## Results of a calculation of minimum direct gap, volume per atom and effective hole mass for crystals of three elements

In a series of VASP calculations with PBEsol, the minimum direct gap, volume per atom and effective hole mass were determined for 6 crystals of three elements, and the table summarizes the outcome.

\begin{tabular}{lrrr}
\hline
crystal & minimum direct gap (eV) & volume per atom (Å³) & hole mass (mₑ) \\
\hline
Cd3SeS2 (P31m) & 0.8 & 25.9 & 0.26 \\
Pb5Te4S (C2/m) & 0.5 & 31.6 & 0.11 \\
KCuTe (P4/nmm) & 0.7 & 26.3 & 0.32 \\
Zn4CdSe5 (R3m) & 0.8 & 23.5 & 0.27 \\
CaMg2N2 (P-3m1) & 2.1 & 13.0 & 0.46 \\
LaAs3O9 (C222\_1) & 3.0 & 15.5 & 2.55 \\
\hline
\end{tabular}

- Of all the crystals listed, Pb5Te4S shows the largest volume per atom (31.6 Å³) and CaMg2N2 the smallest (13.0 Å³).
- Crystals with a larger volume per atom tend to have a smaller minimum direct gap, although the trend is not strict.
- One pair that departs from this trend is LaAs3O9 and CaMg2N2. Although the volume per atom of LaAs3O9 is larger (15.5 Å³ compared with 13.0 Å³), its minimum direct gap of 3.0 eV is larger than the 2.1 eV found for CaMg2N2.